## The band gap and effective electron mass of crystals of three elements compared

Consider the 7 crystals of three elements in the table below, whose band gap and effective electron mass have been obtained from rSCAN calculations run in VASP. Before these calculations, the structures were relaxed with PBE, a different method.

| crystal | structure | band gap (eV) | electron mass (mₑ) |
|---|---|---|---|
| ScBN2 | R3m | 2.85 | 1.402 |
| GdScO3 | P3m1 | 3.84 | 1.045 |
| HfTiO4 | I-4m2 | 2.54 | 0.872 |
| Al2SiO5 | Pnma | 5.64 | 0.417 |
| HfGe5N8 | Pm | 2.01 | 0.257 |
| Ge5SnN8 | Pm | 1.78 | 0.214 |
| GaAlSb2 | Cm | 0.81 | 0.133 |

If we order the crystals by effective electron mass, the band gap mostly increases along the list, so a larger effective electron mass tends to come with a larger band gap. A case that runs against it is ScBN2, whose effective electron mass of 1.402 mₑ exceeds the 0.417 mₑ of Al2SiO5, while its band gap of 2.85 eV is smaller than the value for Al2SiO5, 5.64 eV.